### A comparison of distance to the site's neighbours and change in volume per atom across sulfur-doped crystals

The following table lists 9 sulfur-doped crystals together with their distance to the site's neighbours and change in volume per atom, values that were obtained from MACE-MPA-0 calculations carried out in MACE.

| crystal | crystal structure | defect | mean distance to neighbours (Å) | change in volume (%) |
|---|---|---|---|---|
| MgF2 | Pa-3 | S-doped, cell of 24 atoms | 2.41 | 7.408 |
| Ge3N4 | Fd-3m | S-doped, cell of 28 atoms | 2.31 | 5.511 |
| Si3Ge3N8 | Pm | S-doped, cell of 28 atoms | 2.22 | 2.949 |
| La2MgHfO6 | P2_1/c | S-doped, cell of 40 atoms | 2.36 | 2.805 |
| BN | wurtzite | S-doped, cell of 72 atoms | 1.79 | 2.762 |
| Mg3Br4F2 | I4/mmm | S-doped, cell of 36 atoms | 2.42 | -0.348 |
| GaAs | wurtzite | S-doped, cell of 48 atoms | 2.51 | -0.519 |
| Sr2H3I | P-3m1 | S-doped, cell of 24 atoms | 3.69 | -1.979 |
| Li4PbSe2I2 | P4/mmm | S-doped, cell of 36 atoms | 2.57 | -3.807 |

Within this set, S-doped MgF2 has the largest change in volume per atom, at 7.408 %, whereas S-doped Li4PbSe2I2 has the smallest change in volume per atom, at -3.807 %. As a rough tendency, rather than a strict rule, the change in volume per atom is smaller for those crystals whose distance to the site's neighbours is larger.

The comparison between S-doped MgF2 and S-doped BN does not fit this picture. The distance to the site's neighbours of S-doped MgF2 is 2.41 Å, larger than the 1.79 Å of S-doped BN, but the change in volume per atom of S-doped MgF2 is larger, at 7.408 % compared with 2.762 %. A close match in distance to the site's neighbours does not guarantee a similar change in volume per atom: S-doped MgF2 and S-doped Mg3Br4F2, with 2.41 Å and 2.42 Å, have a change in volume per atom of 7.408 % and -0.348 % respectively. For the 3 crystals that contain nitrogen, the change in volume per atom averages 3.741 %, whereas for the remaining crystals it averages 0.593 %.